Density and volume per atom across crystals of space group P-3m1

This section reports the density and volume per atom of 8 crystals of space group P-3m1. The values were computed at the rev-vdW-DF2 level using CP2K. The mean atomic mass is determined by the formula and does not depend on the calculations.

| crystal | density (g/cm³) | mean atomic mass (u) | volume per atom (Å³) |
|---|---|---|---|
| Sc2AlN3 | 4.2 | 26 | 10.4 |
| HfWS4 | 6.9 | 82 | 19.8 |
| Ga2Ge2Se5 | 5.5 | 76 | 22.7 |
| BaZn2P2 | 4.9 | 66 | 22.5 |
| AlGa2N3 | 6.2 | 35 | 9.3 |
| TiSeS | 4.3 | 53 | 20.5 |
| Zr3C2 | 6.4 | 60 | 15.5 |
| CaZn2P2 | 4.0 | 47 | 19.2 |

The volume per atom ranges from 9.3 Å³ for AlGa2N3 to 22.7 Å³ for Ga2Ge2Se5. Where the mean atomic mass is higher, the volume per atom is mostly larger too. HfWS4 and BaZn2P2 run against this tendency. HfWS4 has the higher mean atomic mass (82 u against 66 u), yet its volume per atom is smaller (19.8 Å³ against 22.5 Å³).